Crystals of two elements: calculated volume per atom and density

For 19 crystals of two elements I computed the volume per atom and density with PBE0. The calculations were carried out in the unnamed plane-wave code, and the table summarizes the results. The mean atomic mass follows from the formula and does not depend on the calculations.

```
crystal,volume per atom (Å³),mean atomic mass (u),density (g/cm³)
AlP (wurtzite),20.5,28.98,2.3
ZnSe (zinc blende),23.2,72.18,5.2
CdSe (rock salt),23.1,95.69,6.9
BN (P6_3/mmc),9.0,12.41,2.3
GaAs (zinc blende),22.9,72.32,5.2
InP (zinc blende),25.7,72.90,4.7
CdS (zinc blende),25.5,72.23,4.7
K2S (antifluorite),34.0,36.75,1.8
SiO2 (P3_121),12.6,20.03,2.6
Gd2O3 (P-3m1),14.2,72.50,8.5
CuPd (R-3m),13.6,84.98,10.4
ZnS (zinc blende),19.9,48.72,4.1
HgS (zinc blende),26.0,116.33,7.4
NbTe (WC type),21.1,110.25,8.7
BaF2 (fluorite),19.9,58.44,4.9
SiGe (wurtzite),21.3,50.36,3.9
GaAs (WC type),19.8,72.32,6.1
CaF2 (fluorite),13.6,26.02,3.2
GaGe (zinc blende),23.4,71.18,5.0
```

I observe a general tendency for the mean atomic mass to be higher in crystals whose density is higher, with some exceptions. An exception is ZnSe: its density of 5.2 g/cm³ is higher than that of InP (4.7 g/cm³), but its mean atomic mass is lower, 72.18 u compared with 72.90 u. The lower density of InP compared with ZnSe, despite its heavier atoms, follows from its volume per atom: 25.7 Å³ for InP against 23.2 Å³ for ZnSe. At 10.4 g/cm³, the density of CuPd is the highest in the table. The lowest density, 1.8 g/cm³, belongs to K2S.